Computed mean nearest-neighbour distance and maximum zone-centre phonon frequency without LO shift for crystals that contain germanium

In the unnamed code, with PBEsol, the mean nearest-neighbour distance and maximum zone-centre phonon frequency without LO shift were calculated for 9 crystals that contain germanium, and the table reports the results.

```json
[
  {"crystal": "Ge2N2O (Cmc2_1)", "mean nearest-neighbour distance (Å)": 1.792, "max. phonon at Γ, no LO shift (cm⁻¹)": 881.0},
  {"crystal": "TiGe3O8 (Pmmm)", "mean nearest-neighbour distance (Å)": 1.895, "max. phonon at Γ, no LO shift (cm⁻¹)": 819.4},
  {"crystal": "Ge2SnN4 (Imma)", "mean nearest-neighbour distance (Å)": 1.961, "max. phonon at Γ, no LO shift (cm⁻¹)": 775.6},
  {"crystal": "Ru4SiGe3 (R3)", "mean nearest-neighbour distance (Å)": 2.423, "max. phonon at Γ, no LO shift (cm⁻¹)": 409.9},
  {"crystal": "Pd2Ru2SiGe (P-6m2)", "mean nearest-neighbour distance (Å)": 2.499, "max. phonon at Γ, no LO shift (cm⁻¹)": 320.2},
  {"crystal": "TiNiGe (half-Heusler)", "mean nearest-neighbour distance (Å)": 2.422, "max. phonon at Γ, no LO shift (cm⁻¹)": 288.6},
  {"crystal": "GeSe2 (C222_1)", "mean nearest-neighbour distance (Å)": 2.377, "max. phonon at Γ, no LO shift (cm⁻¹)": 286.4},
  {"crystal": "Ge5Sn (Imm2)", "mean nearest-neighbour distance (Å)": 2.485, "max. phonon at Γ, no LO shift (cm⁻¹)": 276.5},
  {"crystal": "TaGe2 (P6_222)", "mean nearest-neighbour distance (Å)": 2.653, "max. phonon at Γ, no LO shift (cm⁻¹)": 251.8}
]
```

The mean nearest-neighbour distance and the maximum zone-centre phonon frequency without LO shift tend to move in opposite directions: crystals with a larger mean nearest-neighbour distance mostly show a lower maximum zone-centre phonon frequency without LO shift. An exception is Ru4SiGe3 against GeSe2: Ru4SiGe3 has the larger mean nearest-neighbour distance of the two (2.423 Å against 2.377 Å), yet its maximum zone-centre phonon frequency without LO shift of 409.9 cm⁻¹ is higher than that of GeSe2 (286.4 cm⁻¹). At 881.0 cm⁻¹, the maximum zone-centre phonon frequency without LO shift of Ge2N2O is the highest in the set. That of TaGe2, 251.8 cm⁻¹, is the lowest.